# Computed elastic constant C44, Poisson's ratio, Young's modulus and lattice parameter a, crystals with the Heusler structure

This table gives calculated elastic constant C44, Poisson's ratio, Young's modulus and lattice parameter a of 7 crystals with the Heusler structure. The calculations were done with PET-OMAD-S in UPET 0.3.1.

| crystal | C44 (GPa) | Poisson's ratio | Young's modulus (GPa) | a (Å) |
|---|---|---|---|---|
| LiAl2Ir | 102.07 | 0.3154 | 144.67 | 5.99 |
| TaAlRu2 | 131.79 | 0.2636 | 336.16 | 6.12 |
| TiInCu2 | 78.75 | 0.3434 | 117.39 | 6.16 |
| Al2AgPd | 62.15 | 0.3978 | 78.20 | 6.20 |
| HfInCu2 | 69.84 | 0.3296 | 128.71 | 6.32 |
| ZrInCu2 | 65.62 | 0.3275 | 123.88 | 6.34 |
| Li2AgSn | 46.69 | 0.3190 | 49.68 | 6.40 |

The elastic constant C44 ranges from 46.69 GPa for Li2AgSn to 131.79 GPa for TaAlRu2. In general, the elastic constant C44 increases with the Young's modulus, though not in every case. HfInCu2 and TiInCu2 go against this. HfInCu2 has the higher Young's modulus (128.71 GPa against 117.39 GPa), yet its elastic constant C44, 69.84 GPa, is lower than that of TiInCu2, 78.75 GPa. Crystals that contain aluminium, 3 in number, average 98.67 GPa in elastic constant C44, compared with 65.22 GPa for the rest. In TiInCu2 78.75 GPa, ZrInCu2 65.62 GPa, HfInCu2 69.84 GPa, the elastic constant C44 does not follow a single direction along the group.